The table lists the band gaps of 12 crystals that contain oxygen, calculated with PBE0@PBE in GPAW 26.7.0. A relaxation with rVV10 precedes these calculations and supplies the crystal structures. The mean atomic mass in the table follows from the formula and is not a calculated result.

```
crystal,structure,mean atomic mass (u),band gap (eV)
PdPtSe4O10,P-1,48.59,2.99
ZnSnO2,P4mm,54.02,2.96
MgSnO2,P4mm,43.75,3.16
WMo3O12,Pm,41.48,3.70
MgSn3O4,P4mm,55.55,2.56
WMoO6,Pm,46.97,3.73
CdSn3O4,P4mm,66.57,1.82
SnPb5O6,Pm,104.23,2.29
GeSnO2,P4mm,55.83,2.22
Ge7SnO8,Cm,47.19,2.59
CdSnO2,P4mm,65.78,2.10
SnPb3O4,I4mm,100.54,2.26
```

- The largest band gap belongs to WMoO6 (3.73 eV), the smallest to CdSn3O4 (1.82 eV).
- Crystals with a larger band gap mostly have a lower mean atomic mass.
- Counter to this tendency, the mean atomic mass of SnPb5O6 (104.23 u) is higher than that of CdSnO2 (65.78 u), even though the band gap of SnPb5O6 is larger (2.29 eV vs 2.10 eV).
- For GeSnO2 and SnPb3O4, the mean atomic mass differs clearly (55.83 u and 100.54 u), although the band gap is nearly the same (2.22 eV and 2.26 eV).
- For the 9 crystals that contain tin, the mean band gap comes to 2.44 eV. The remaining crystals average 3.47 eV.